Films with (11-20) faces that contain bismuth: band gap, ionisation energy and surface energy

Below are 7 films with (11-20) faces that contain bismuth. For each, the table gives band gap, ionisation energy and surface energy, calculated with PBEsol in the unnamed code.

| crystal | crystal structure | film | band gap (eV) | ionisation energy (eV) | surface energy (J/m²) |
|---|---|---|---|---|---|
| Ba2Ag2BiP(11-20) | P-6m2 | 4.7 Å | 0.623 | 3.42 | 0.6 |
| TlBiTe2(11-20) | R-3m | 4.5 Å | 0.954 | 4.71 | 0.3 |
| TiAlBi2O6(11-20) | R-3 | 11.1 Å | 1.052 | 4.71 | 0.5 |
| AlGaBi2(11-20) | P3m1 | 4.5 Å | 1.122 | 4.76 | 0.4 |
| Sc2BiP(11-20) | P6_3/mmc | 3.8 Å | 0.528 | 5.12 | 1.0 |
| NaBiO3(11-20) | R-3 | 11.2 Å | 0.924 | 6.92 | 0.9 |
| SrBi2O6(11-20) | P-31m | 11.1 Å | 0.874 | 6.97 | 1.0 |

Band gap and surface energy tend to move in opposite directions. Where the band gap is larger, the surface energy is mostly lower. TiAlBi2O6(11-20) goes against this. Its band gap is larger than that of TlBiTe2(11-20), 1.052 eV against 0.954 eV. Yet its surface energy is higher: 0.5 J/m² against 0.3 J/m². At the top of the range is AlGaBi2(11-20), with the largest band gap: 1.122 eV. At the bottom is Sc2BiP(11-20), with 0.528 eV.